### Product of resistivity and mean free path and density of crystals of two elements

The table lists product of resistivity and mean free path and density for 6 crystals of two elements. All values were calculated with PBE in Quantum ESPRESSO 7.5.

| crystal | structure | resistivity × mean free path (×10⁻¹⁶ Ω m²) | density (g/cm³) |
|---|---|---|---|
| Sr2N | R-3m | 36.725 | 3.5 |
| CaAg | CsCl type | 9.358 | 4.8 |
| MoP | WC type | 11.223 | 7.2 |
| MoSb | WC type | 15.099 | 9.0 |
| TaIn | CsCl type | 7.329 | 12.4 |
| CuPt | P4/mmm | 6.914 | 15.5 |

Product of resistivity and mean free path and density run in opposite directions, as a rule. A larger product of resistivity and mean free path mostly comes with a lower density. MoSb breaks the tendency. With 15.099 ×10⁻¹⁶ Ω m², its product of resistivity and mean free path is larger than the 9.358 ×10⁻¹⁶ Ω m² of CaAg. Its density of 9.0 g/cm³ is higher than the 4.8 g/cm³ of CaAg. The density of CuPt is the highest here, at 15.5 g/cm³. That of Sr2N is the lowest, at 3.5 g/cm³.